Table of density and mean nearest-neighbour distance for crystals of space group C2

This table contains 16 crystals of space group C2. Their density and mean nearest-neighbour distance were not taken from experiment but calculated with SevenNet-0+D3(BJ) in SevenNet. The mean atomic mass listed in the table follows from the formula of each crystal rather than from the computed results.

```
crystal       mean atomic mass (u)  density (g/cm³)  mean nearest-neighbour distance (Å)
BiSbBr6                      101.3             4.98                                 2.84
Zn6Te5Se                      92.4             5.64                                 2.57
SiGeO4                        27.5             3.01                                 1.66
MgZn2Cd3O6                    49.0             5.71                                 2.05
BaTi2O5                       39.1             5.05                                 1.96
MgCd5O6                       56.9             5.97                                 2.12
In4SeS5                       69.9             5.10                                 2.56
MgZn4CdO6                     41.2             5.35                                 2.00
TiSi2O6                       22.2             2.51                                 1.65
Si2GeO6                       25.0             3.20                                 1.64
Ga2In2SbAs2P                  84.0             5.34                                 2.48
ZnCdP2S6                      43.2             3.52                                 2.15
Al3Ga4As7                     63.2             4.59                                 2.45
MgZnCd4O6                     52.9             5.86                                 2.06
NaLiMn3O6                     26.4             4.00                                 1.99
CsLiMn3O6                     36.4             4.46                                 2.03
```

A tendency is seen for the mean nearest-neighbour distance to be larger where the mean atomic mass is higher. Against this tendency, the mean nearest-neighbour distance of MgZnCd4O6 (2.06 Å) is smaller than that of ZnCdP2S6 (2.15 Å), even though the mean atomic mass of MgZnCd4O6 (52.9 u) is higher than that of ZnCdP2S6 (43.2 u). The largest mean nearest-neighbour distance in the table is found for BiSbBr6 (2.84 Å), the smallest for Si2GeO6 (1.64 Å).